Computed electronic permittivity, volume per atom and band gap across crystals of two elements

The table below lists the electronic permittivity, volume per atom and band gap of 11 crystals of two elements, all calculated with PBE+D3 in VASP. With PBE+D3, calculated band gaps tend to fall below the measured values.

\begin{tabular}{lrrr}
\hline
crystal & electronic relative permittivity & volume per atom (Å³) & band gap (eV) \\
\hline
GaP (zinc blende) & 10.5 & 20.464 & 1.62 \\
BP (zinc blende) & 9.2 & 11.570 & 1.22 \\
AlP (zinc blende) & 8.1 & 20.530 & 1.60 \\
MgTe (wurtzite) & 5.5 & 33.191 & 2.54 \\
AlN (rock salt) & 5.1 & 8.282 & 4.58 \\
BaS (rock salt) & 4.8 & 32.419 & 2.20 \\
BeCl2 (fluorite) & 4.5 & 17.603 & 1.93 \\
BeCl2 (Ibam) & 2.6 & 22.999 & 6.52 \\
NaCl (rock salt) & 2.5 & 22.457 & 5.10 \\
CaF2 (fluorite) & 2.3 & 13.772 & 7.19 \\
SrF2 (fluorite) & 2.2 & 16.541 & 6.82 \\
\hline
\end{tabular}

In most cases, a crystal with a higher electronic permittivity has a smaller band gap. MgTe and BeCl2 (fluorite) run against this tendency: the electronic permittivity of MgTe is higher (5.5 against 4.5), yet its band gap is larger (2.54 eV against 1.93 eV). Among these crystals, the highest electronic permittivity belongs to GaP (10.5) and the lowest electronic permittivity to SrF2 (2.2).